# Calculated lattice parameter c, Debye temperature and shear modulus for crystals of space group C222

For 6 crystals of space group C222, the lattice parameter c, Debye temperature and shear modulus were calculated with Stillinger-Weber using LAMMPS, and the results are collected below.

| crystal | c (Å) | elastic Debye temperature (K) | shear modulus (GPa) |
|---|---|---|---|
| Hg5TeSe2S2 | 6.0561 | 171 | 19 |
| ZnCd3HgTe4Se | 6.3084 | 190 | 20 |
| Cd6TeSeS4 | 5.9633 | 283 | 34 |
| ZnCdHgSe3 | 5.9277 | 220 | 25 |
| Zn6Te4SeS | 5.8996 | 257 | 28 |
| Hg6Te4SeS | 6.2848 | 149 | 16 |

Every crystal holds the same place in the order by Debye temperature as in the order by shear modulus.